# Table of distance to the site's neighbours and substitution energy for fluorine-doped crystals

For this exercise we computed the distance to the site's neighbours and substitution energy of 9 fluorine-doped crystals with PBEsol, using VASP, and collected the results in the following table.

| crystal | crystal structure | defect | mean distance to neighbours (Å) | substitution energy (eV) |
|---|---|---|---|---|
| W2C | P-31m | F-doped, cell of 27 atoms | 2.3711 | 1.5 |
| TaNbN | P31m | F-doped, cell of 27 atoms | 2.2524 | 3.1 |
| Ba2ZrHfO6 | P4/mmm | F-doped, cell of 30 atoms | 2.2148 | 1.0 |
| ZnCuO2 | P3m1 | F-doped, cell of 36 atoms | 2.2122 | -1.3 |
| LiGaO2 | R-3m | F-doped, cell of 28 atoms | 2.1797 | 1.7 |
| Ba3ZrTi2O9 | Cmm2 | F-doped, cell of 30 atoms | 2.1758 | -0.2 |
| ZrTiO4 | C2/m | F-doped, cell of 36 atoms | 2.1285 | 0.3 |
| W3MoO12 | Amm2 | F-doped, cell of 32 atoms | 2.0079 | -1.2 |
| TiH2 | fluorite | F-doped, cell of 24 atoms | 2.0077 | -1.9 |

The substitution energy is highest for F-doped TaNbN, at 3.1 eV, and lowest for F-doped TiH2, at -1.9 eV. If you plot the distance to the site's neighbours against the substitution energy, most points follow a rising trend, so a higher substitution energy usually means a larger distance to the site's neighbours. Not every pair follows the trend. Compare F-doped ZrTiO4 and F-doped ZnCuO2: the substitution energy is 0.3 eV for F-doped ZrTiO4 and -1.3 eV for F-doped ZnCuO2, while the distance to the site's neighbours is 2.1285 Å and 2.2122 Å, so here the distance to the site's neighbours is smaller for the crystal whose substitution energy is higher. A further exception is F-doped LiGaO2. Its substitution energy of 1.7 eV is higher than that of F-doped Ba2ZrHfO6, which has 1.0 eV, but its distance to the site's neighbours is smaller, at 2.1797 Å compared with 2.2148 Å.

The defects are taken to be neutral, with energies given for atoms exchanged with the pure elements.